Volume per atom, formation energy and density across a set of crystals that contain silver

This update covers 9 crystals that contain silver, with the volume per atom, formation energy and density of each calculated with r2SCAN in the unnamed code.

```
crystal      structure  volume per atom (Å³)  formation energy (eV/atom)  density (g/cm³)
AgPbBO4            I-4                13.944                     -1.2631              6.6
MgInAgSe3           Cm                27.502                     -0.8291              4.9
GaInAg2Se4      P222_1                26.464                     -0.5354              5.6
In2NiAg           C2/m                19.705                     -0.0832              8.3
Ag2F3             R-3c                15.194                     -1.1997              6.0
In3AgAs2Se2      P-4m2                28.317                     -0.4552              5.6
In3Ag5            Amm2                19.241                     -0.0351              9.5
TaAl3Ag2          P4mm                16.515                      0.0030              8.0
AgHgAsS3            Cc                22.674                     -0.2154              5.9
```

Of the crystals in the table, In3AgAs2Se2 has the largest volume per atom, at 28.317 Å³, and AgPbBO4 the smallest, at 13.944 Å³. On the whole, the density goes down as the volume per atom goes up, although some crystals may not fit the trend. Compare In2NiAg with Ag2F3. The volume per atom is larger for In2NiAg (19.705 Å³ against 15.194 Å³), but the density of In2NiAg is higher (8.3 g/cm³ against 6.0 g/cm³). Although the atoms of In2NiAg take up more room than those of Ag2F3, In2NiAg is denser. Its mean atomic mass of 99.05 u, compared with 54.55 u for Ag2F3, more than makes up for the larger volume, and that is the whole explanation. If we take only the 3 crystals that contain selenium, their mean volume per atom is 27.428 Å³, while the rest of the table averages 17.879 Å³.